**Computed mean nearest-neighbour distance and longitudinal speed of sound for crystals of space group Cm that contain arsenic**

Below are 20 crystals of space group Cm that contain arsenic. Their mean nearest-neighbour distance and longitudinal speed of sound were calculated with MACE-MPA-0. The program was MACE.

| crystal | mean nearest-neighbour distance (Å) | longitudinal speed of sound (km/s) |
|---|---|---|
| TaNb2AsP2 | 2.529 | 6.4 |
| Al3Ga3As2P4 | 2.400 | 6.2 |
| Al4SbAsP2 | 2.423 | 6.2 |
| LaLuTaAsO8 | 1.959 | 5.8 |
| Al4B2As5P | 2.251 | 5.7 |
| GaB5Sb3As3 | 2.174 | 5.3 |
| Al4Ga4As5PN2 | 2.163 | 5.3 |
| Al2Ga6As7P | 2.454 | 5.1 |
| Al5SbAs5P | 2.459 | 5.1 |
| Ga3AsPN | 2.170 | 4.9 |
| YScAsTe | 2.820 | 4.7 |
| AlIn3SbAsP2 | 2.529 | 4.5 |
| AlGa5In2As8 | 2.502 | 4.4 |
| Al4In2Sb3As3 | 2.572 | 4.4 |
| AlGa2Sb2As | 2.575 | 4.3 |
| AlGa3Sb3As | 2.588 | 4.2 |
| AlGaInSb2As | 2.604 | 4.1 |
| AlIn5As6 | 2.594 | 4.1 |
| GaIn2As3 | 2.580 | 4.1 |
| GaIn5As6 | 2.606 | 3.9 |

YScAsTe has the largest mean nearest-neighbour distance, with 2.820 Å. LaLuTaAsO8 has the smallest, with 1.959 Å. Crystals with a higher longitudinal speed of sound mostly have a smaller mean nearest-neighbour distance. Not every pair follows the trend. For TaNb2AsP2, the longitudinal speed of sound is 6.4 km/s and the mean nearest-neighbour distance is 2.529 Å. For Ga3AsPN, they are 4.9 km/s and 2.170 Å. So TaNb2AsP2 has the higher longitudinal speed of sound but the larger mean nearest-neighbour distance. YScAsTe and GaIn2As3 are another exception. YScAsTe has the higher longitudinal speed of sound, with 4.7 km/s against 4.1 km/s. Yet its mean nearest-neighbour distance of 2.820 Å is larger than that of GaIn2As3, which is 2.580 Å.

Whether all of these crystals can be made is not answered by such calculations. Some of them have only been studied on paper.